Calculated band gaps of crystals that contain calcium

The calculations used HSE06@PBE as implemented in GPAW. They were carried out for 8 crystals that contain calcium. The table gives the resulting band gaps. Structures were not relaxed in this step. They had been relaxed beforehand with PBE. The column of mean atomic mass was not calculated. It is derived from each formula.

| crystal | structure | mean atomic mass (u) | band gap (eV) |
|---|---|---|---|
| CaSO4 | F-43m | 22.69 | 6.638 |
| CaHfTa2O8 | P2 | 59.04 | 5.963 |
| BaCaYSbO6 | F-43m | 48.41 | 5.162 |
| NaCa2Nb3O10 | P4/mmm | 33.87 | 3.558 |
| Na3CaYSe4 | P-43m | 57.09 | 3.320 |
| Ca2TaSbO6 | I4/m | 47.89 | 2.820 |
| BaCa2AsP | P4mm | 64.68 | 2.249 |
| Na5SrCaP3 | I-4m2 | 33.56 | 1.272 |

The largest band gap in the table belongs to CaSO4, with 6.638 eV. The smallest belongs to Na5SrCaP3, with 1.272 eV. In this table, the mean atomic mass does not follow the band gap in any clear way. These calculations do not show whether every crystal here can be made. Some of them exist only on paper.